This table covers 11 sheets that contain tin. For each of them it gives the ionisation energy, minimum direct gap and electron affinity. The values come from r2SCAN+rVV10 calculations run in VASP. Before these calculations, all structures were relaxed with PBE+D3(BJ).

\begin{tabular}{lrrrr}
\hline
crystal & form & ionisation energy (eV) & minimum direct gap (eV) & electron affinity (eV) \\
\hline
TiSnS4 & 3 layers & 6.668 & 0.9 & 6.5 \\
ZrSnS4 & 3 layers & 6.861 & 1.2 & 6.4 \\
TiSn2S6 & single layer & 6.712 & 1.2 & 5.8 \\
GeSnS4 & 2 layers & 6.764 & 1.4 & 5.6 \\
GeSnSe4 & single layer & 6.047 & 0.6 & 5.6 \\
GeSn3Se8 & single layer & 6.182 & 0.7 & 5.5 \\
TiSnSe4 & 2 layers & 5.814 & 0.5 & 5.5 \\
SnPbI6 & single layer & 6.408 & 1.1 & 5.4 \\
SnSe2 & 4 layers & 6.187 & 1.1 & 5.4 \\
SnS2 & turned 180°, S over Sn & 7.060 & 2.0 & 5.3 \\
Pt2SnSe6 & 2 layers & 5.408 & 0.9 & 4.8 \\
\hline
\end{tabular}

In most pairs of crystals, the one with the higher ionisation energy also has the larger minimum direct gap. Compare TiSnS4 with SnSe2. TiSnS4 has the higher ionisation energy of the two, 6.668 eV against 6.187 eV. Its minimum direct gap is still smaller, 0.9 eV against 1.1 eV. This pair is an exception. The minimum direct gap ranges from 0.5 eV for TiSnSe4 to 2.0 eV for SnS2. Split the table into the 5 crystals that contain selenium and the others. The mean minimum direct gap is 0.8 eV in the first group. It is 1.3 eV in the second.